The table covers 10 films with (100) faces. For each one it lists the electron affinity, ionisation energy and minimum direct gap, as calculated in GPAW 26.7.0 with local orbitals with PBE. The crystal structures were relaxed beforehand with a different method, PBEsol.

| crystal | crystal structure | film | electron affinity (eV) | ionisation energy (eV) | minimum direct gap (eV) |
|---|---|---|---|---|---|
| HfTiO4(100) | C2 | 4.8 Å | 4.2 | 8.0 | 3.83 |
| GeO2(100) | P4_12_12 | 5.0 Å | 4.5 | 8.2 | 3.75 |
| TeO2(100) | P4_32_12 | 9.6 Å | 2.6 | 5.2 | 2.72 |
| MgZnO2(100) | Pmn2_1 | 6.5 Å | 3.6 | 5.8 | 2.27 |
| MgZnHgTe3(100) | Imm2 | 4.5 Å | 3.3 | 5.2 | 1.89 |
| Al3SbAs2(100) | Imm2 | 8.3 Å | 4.0 | 5.0 | 1.29 |
| Al4GaP5(100) | I-4 | 13.0 Å | 4.6 | 5.5 | 1.10 |
| ZrHfSe4(100) | I-4m2 | 10.5 Å | 5.3 | 5.7 | 0.74 |
| VBS4(100) | I-4 | 5.1 Å | 5.3 | 5.7 | 0.42 |
| SiGeO4(100) | Pmn2_1 | 4.2 Å | 6.6 | 7.0 | 0.33 |

- A larger electron affinity usually goes with a smaller minimum direct gap in this table. This is a tendency, and it has exceptions.
- HfTiO4(100) and MgZnHgTe3(100) run against this: HfTiO4(100) has the larger electron affinity (4.2 eV against 3.3 eV), yet its minimum direct gap is larger (3.83 eV against 1.89 eV).
- Averaged over the 5 crystals that contain oxygen, the minimum direct gap is 2.58 eV, compared with 1.09 eV for the remaining ones.